Values of maximum gap near the Fermi level and maximum atomic spin moment for 9 point defects in crystals that contain oxygen are given below. They were calculated with GPAW 26.7.0 at the LDA level. The crystal structures were relaxed beforehand with PBEsol.

| crystal | crystal structure | defect | max. gap near the Fermi level (eV) | max. spin moment of an atom (μB) |
|---|---|---|---|---|
| Ba4Ta2O9 | P6_3/m | Ba vacancy (site 1 of 3), cell of 29 atoms | 3.794 | 0.280 |
| Si3GeO8 | P-4 | N-doped, cell of 24 atoms | 3.788 | 0.291 |
| AlGaO3 | R3c | Ga vacancy, cell of 39 atoms | 3.735 | 0.269 |
| Ga2O3 | R-3c | Zn-doped, cell of 40 atoms | 2.507 | 0.106 |
| SiGeO4 | Pmn2_1 | 6.25% N | 1.774 | 0.293 |
| TiGeO3 | – | Al-doped, sheet, cell of 30 atoms | 1.751 | 0.121 |
| Sr2HfTiO6 | I4/m | 16.7% N | 1.625 | 0.252 |
| ZrO2 | P4_2/nmc | P-doped, cell of 24 atoms | 1.468 | 0.218 |
| TeSO6 | R-3 | S vacancy, cell of 31 atoms | 0.665 | 0.493 |

The maximum gap near the Fermi level does not follow the maximum atomic spin moment in any clear way in these data. Compare N-doped Si3GeO8 (maximum atomic spin moment 0.291 μB, maximum gap near the Fermi level 3.788 eV) with SiGeO4 with 6.25% N (maximum atomic spin moment 0.293 μB, maximum gap near the Fermi level 1.774 eV). The maximum atomic spin moments are close, the maximum gaps near the Fermi level clearly differ. The largest maximum atomic spin moment is found for the S vacancy in TeSO6, with 0.493 μB. The smallest is found for Zn-doped Ga2O3, with 0.106 μB.